## Films that contain molybdenum: calculated density of states near the Fermi level and work function

The table below lists the density of states near the Fermi level and work function of 8 films that contain molybdenum, calculated with PBEsol in the unnamed code.

<table>
<tr><th>crystal</th><th>crystal structure</th><th>film</th><th>DOS within 0.2 eV of the Fermi level (states/eV per atom)</th><th>work function (eV)</th></tr>
<tr><td>TaMo2(100)</td><td>Fmmm</td><td>7.9 Å</td><td>1.126</td><td>4.0</td></tr>
<tr><td>NbMoAs2(10-10)</td><td>P-3m1</td><td>8.6 Å</td><td>0.765</td><td>4.6</td></tr>
<tr><td>RuMo(11-20)</td><td>WC type</td><td>4.1 Å</td><td>1.319</td><td>4.2</td></tr>
<tr><td>NbW2Mo3(100)</td><td>C2/m</td><td>19.0 Å</td><td>0.647</td><td>4.2</td></tr>
<tr><td>NbAlMo(11-20)</td><td>P3m1</td><td>4.5 Å</td><td>1.097</td><td>4.5</td></tr>
<tr><td>Nb2Mo3(110)</td><td>C2/m</td><td>12.7 Å</td><td>0.785</td><td>4.1</td></tr>
<tr><td>TiMo(100)</td><td>Cmmm</td><td>6.3 Å</td><td>1.491</td><td>3.7</td></tr>
<tr><td>Mo10S2O13(10-11)</td><td>–</td><td>10 Å, S at the surface</td><td>0.354</td><td>5.5</td></tr>
</table>

Crystals with a larger work function tend to have a lower density of states near the Fermi level. Not all crystals follow this pattern. The work function is larger for RuMo(11-20) (4.2 eV) than for Nb2Mo3(110) (4.1 eV), whereas the density of states near the Fermi level of RuMo(11-20) (1.319 states/eV per atom) is higher than that of Nb2Mo3(110) (0.785 states/eV per atom).